We calculated the mean nearest-neighbour distance and surface energy of 7 films with (11-20) faces with SevenNet-l3i5, using SevenNet, and collected the results in the table below.

```
crystal          crystal structure    film  mean nearest-neighbour distance (Å)  surface energy (J/m²)
YAgF4(11-20)                  R-3m   6.0 Å                                2.219                    0.4
ZnS(11-20)                  P6_3mc   3.8 Å                                2.264                    0.3
Co2NiSi6(11-20)              P-3m1   5.6 Å                                2.307                    1.6
GaP(11-20)                wurtzite   7.8 Å                                2.340                    0.6
Al3Ir(11-20)                  R-3m   7.2 Å                                2.516                    1.2
AlInSbAs(11-20)                R3m   6.6 Å                                2.575                    0.5
Cs2O(11-20)                   R-3m  12.4 Å                                2.717                    0.2
```

Of the crystals listed, Cs2O(11-20) had the largest mean nearest-neighbour distance (2.717 Å) and YAgF4(11-20) the smallest (2.219 Å). No clear relation between the surface energy and the mean nearest-neighbour distance was found in this table.